# Calculated minimum direct gaps for crystals of space group Fd-3m

This table covers 6 crystals of space group Fd-3m. The columns give minimum direct gaps, calculated with PBEsol using FLEUR. The crystal structures were relaxed beforehand with PBE. The mean atomic mass column is derived from the formula alone.

| crystal | minimum direct gap (eV) | mean atomic mass (u) |
|---|---|---|
| Y2Ti2O7 | 2.785 | 35.0 |
| Sn3N4 | 0.177 | 58.9 |
| Y2Zr2O7 | 2.821 | 42.9 |
| Y2Hf2O7 | 3.143 | 58.8 |
| PtS2 | 1.279 | 86.4 |
| Si3N4 | 3.256 | 20.0 |

Of all entries, Si3N4 has the largest minimum direct gap (3.256 eV). Sn3N4 has the smallest (0.177 eV). The minimum direct gap and the mean atomic mass tend to move in opposite directions. One exception involves Y2Hf2O7 and Y2Ti2O7. Of the two, Y2Hf2O7 has the larger minimum direct gap, 3.143 eV to 2.785 eV. Its mean atomic mass, at 58.8 u, is higher than the 35.0 u of Y2Ti2O7. Each step down the group in Y2Ti2O7 2.785 eV, Y2Zr2O7 2.821 eV, Y2Hf2O7 3.143 eV brings a rise in the minimum direct gap.